## Results for films with (001) faces: calculated ionisation energy and band gap

For each of 13 films with (001) faces, the ionisation energy and band gap given in the table were obtained from PBE calculations carried out with CP2K 2026.2. The geometries were taken from an earlier relaxation with r2SCAN.

| crystal | crystal structure | film | ionisation energy (eV) | band gap (eV) |
|---|---|---|---|---|
| NaBF4(001) | Cmcm | 6.9 Å | 9.226 | 7.84 |
| RbCl(001) | rock salt | 13.4 Å | 6.005 | 4.80 |
| Al2Si2O7(001) | C2/c | 13.2 Å | 6.535 | 4.70 |
| Li2TiF6(001) | P4_2/mnm | 18.1 Å | 8.291 | 4.57 |
| HfO2(001) | Pnma | 9.8 Å | 7.733 | 3.85 |
| SrHfO3(001) | Pnma | 11.5 Å | 5.690 | 3.71 |
| MgTiO3(001) | C2/m | 12.7 Å | 6.637 | 2.89 |
| MgC2(001) | I4/mmm | 14.1 Å | 6.885 | 2.19 |
| CsI3(001) | Pnma | 5.2 Å | 5.750 | 2.01 |
| Ag2CO3(001) | P2_1/m | 4.9 Å | 5.790 | 1.47 |
| Ag4WO4(001) | I4/mmm | 4.8 Å | 5.238 | 1.43 |
| Sc2AlN3(001) | C2/m | 11.8 Å | 3.553 | 0.81 |
| YN(001) | rock salt | 22.1 Å | 3.188 | 0.15 |

Of all entries, NaBF4(001) has the highest ionisation energy and YN(001) the lowest ionisation energy, at 9.226 eV and 3.188 eV respectively. The data suggest a general tendency: where the band gap is larger, the ionisation energy is usually higher too. An exception is RbCl(001). Its band gap (4.80 eV) is larger than that of HfO2(001) (3.85 eV), yet its ionisation energy, 6.005 eV, is lower than the 7.733 eV of HfO2(001).